Calculated band gap and mean nearest-neighbour distance of crystals of space group C2/c

The table lists the band gap and mean nearest-neighbour distance of 11 crystals of space group C2/c, calculated with PBEsol in VASP 6.6.1. The band gaps given here come from PBEsol, which usually yields values below measured gaps. Whether each of these crystals can be made is not shown by such calculations. Some exist only on paper.

<table>
<tr><th>crystal</th><th>band gap (eV)</th><th>mean nearest-neighbour distance (Å)</th></tr>
<tr><td>Na2Ni3P2Cl2</td><td>0.000</td><td>2.398</td></tr>
<tr><td>Co2NiSi6</td><td>0.000</td><td>2.297</td></tr>
<tr><td>Ni2Pd</td><td>0.000</td><td>2.510</td></tr>
<tr><td>Sc2Te3</td><td>0.000</td><td>2.901</td></tr>
<tr><td>VAg3O4</td><td>0.806</td><td>1.899</td></tr>
<tr><td>CsReN2F2</td><td>1.057</td><td>2.013</td></tr>
<tr><td>MgTiO3</td><td>3.503</td><td>1.853</td></tr>
<tr><td>LiTaSiO5</td><td>3.789</td><td>1.746</td></tr>
<tr><td>LiMgBO3</td><td>4.614</td><td>1.606</td></tr>
<tr><td>ZnP2O6</td><td>4.784</td><td>1.577</td></tr>
<tr><td>SrC2N2O2</td><td>5.135</td><td>1.401</td></tr>
</table>

Across the table, the mean nearest-neighbour distance tends to be smaller in crystals whose band gap is larger. The tendency does not hold for CsReN2F2 and VAg3O4. Although the band gap of CsReN2F2, 1.057 eV, is larger than that of VAg3O4, 0.806 eV, its mean nearest-neighbour distance of 2.013 Å is larger than the 1.899 Å of VAg3O4. Of all entries, Sc2Te3 has the largest mean nearest-neighbour distance (2.901 Å) and SrC2N2O2 the smallest (1.401 Å).